This table brings together 17 crystals that contain magnesium and reports their electronic permittivity and elastic constant C44, which we compute with PBE in Quantum ESPRESSO.

| crystal | electronic relative permittivity | C44 (GPa) |
|---|---|---|
| KMgF3 (cubic perovskite) | 2.1 | 43.95 |
| RbKMg2F6 (Fm-3m) | 2.1 | 45.45 |
| MgO (zinc blende) | 3.1 | 80.45 |
| MgO (rock salt) | 3.2 | 141.19 |
| Mg3ZnO4 (P4/mmm) | 3.7 | 122.56 |
| MgS (wurtzite) | 4.0 | 18.70 |
| MgSe (wurtzite) | 4.7 | 14.59 |
| RbMgScN2 (P-4m2) | 4.8 | 1.77 |
| MgSc4ZnN4F4 (F-43m) | 4.8 | 52.84 |
| MgSiN2 (P3m1) | 4.8 | 59.06 |
| Mg2SiSnN4 (I-4) | 5.3 | 121.72 |
| MgZnCdS3 (P3m1) | 5.3 | 17.85 |
| MgS (rock salt) | 5.4 | 54.00 |
| MgTe (zinc blende) | 5.6 | 17.33 |
| MgGeN2 (R-3m) | 6.5 | 121.47 |
| MgSe (rock salt) | 6.6 | 42.32 |
| MgTe (rock salt) | 9.1 | 30.09 |

- RbMgScN2 has the lowest elastic constant C44 of the set and MgO (rock salt) the highest, with 1.77 GPa and 141.19 GPa.
- Across the table, the electronic permittivity and the elastic constant C44 appear unrelated.
- Replacing one element by the next in its group lowers the elastic constant C44 each time: MgO (rock salt) 141.19 GPa, MgS (rock salt) 54.00 GPa, MgSe (rock salt) 42.32 GPa, MgTe (rock salt) 30.09 GPa.